Calculated effective electron mass and effective hole mass of crystals that contain zirconium

The table lists the effective electron mass and effective hole mass of 10 crystals that contain zirconium, calculated with mBJ in VASP. All structures used here had previously been relaxed with PBEsol. The mean atomic mass is not a result of the calculations but follows from the formula.

```
crystal             mean atomic mass (u)  electron mass (mₑ)  hole mass (mₑ)
Zr2TiSiO8 (I-4m2)                   32.2                1.86             6.4
Zr4Zn3SnO12 (Im-3)                  43.6                1.02             3.5
ZrO2 (I4_1/amd)                     41.1                0.76             2.6
ZrHfTiGeO8 (I-4)                    43.2                3.28             2.4
Zr2GeSnO8 (I-42m)                   41.8                0.59             2.4
ZrSiGeN4 (Cm)                       35.4                0.28             0.9
ZrHfPb2O6 (I4/m)                    78.0                0.37             0.8
ZrHfTiPb3O9 (P3m1)                  72.2                1.98             0.8
ZrSnPb2O6 (P4/mmm)                  72.0                0.33             0.6
Zr2NiPtGe2 (P-4m2)                  96.9                0.78             0.5
```

Crystals with a larger effective hole mass tend to have a lower mean atomic mass. The tendency does not hold for Zr4Zn3SnO12 and ZrSiGeN4: the effective hole mass of Zr4Zn3SnO12 is larger (3.5 mₑ against 0.9 mₑ), but its mean atomic mass, 43.6 u, is higher than that of ZrSiGeN4, 35.4 u. At the extremes of effective hole mass stand Zr2TiSiO8 with 6.4 mₑ and Zr2NiPtGe2 with 0.5 mₑ.